Computed surface energy and work function for films with (110) faces

The following table holds calculated surface energy and work function for 15 films with (110) faces. GPAW was used with PBE for all of them.

```
crystal        crystal structure    film  surface energy (J/m²)  work function (eV)
FeNiPt2(110)              P4/mmm   3.8 Å                   2.03               5.131
Na2CdPb(110)               F-43m   5.3 Å                   0.28               2.810
LiMgHgPd(110)              F-43m   9.2 Å                   0.82               4.008
AgSe(110)            zinc blende   6.3 Å                   0.30               5.704
TiCo(110)              CsCl type   4.2 Å                   1.79               4.042
YMg(110)               CsCl type   8.1 Å                   0.95               3.561
AlCo(110)              CsCl type  14.1 Å                   2.12               4.878
TaIrSi2(110)              Pmn2_1  10.0 Å                   1.00               4.652
Ti3Co2Mo(110)               Fmm2   8.6 Å                   2.33               4.132
ZrN(110)               rock salt   9.8 Å                   2.53               2.769
Al2NiPt(110)                Pmmm   4.2 Å                   1.31               4.901
BaHfZn2(110)              P4/mmm   5.0 Å                   0.68               2.791
Ta2NbRu3(110)             P4/mmm   6.5 Å                   2.28               4.528
AlRu(110)              CsCl type  10.6 Å                   2.24               4.719
CuPd(110)              CsCl type  12.8 Å                   1.39               5.031
```

In this table the surface energy and the work function show no clear relation. No crystal in the table has a surface energy above that of ZrN(110), which is 2.53 J/m². No crystal has one below that of Na2CdPb(110), which is 0.28 J/m². Split the table into two groups. The 3 crystals that contain cobalt have a mean surface energy of 2.08 J/m². The rest have a mean of 1.32 J/m².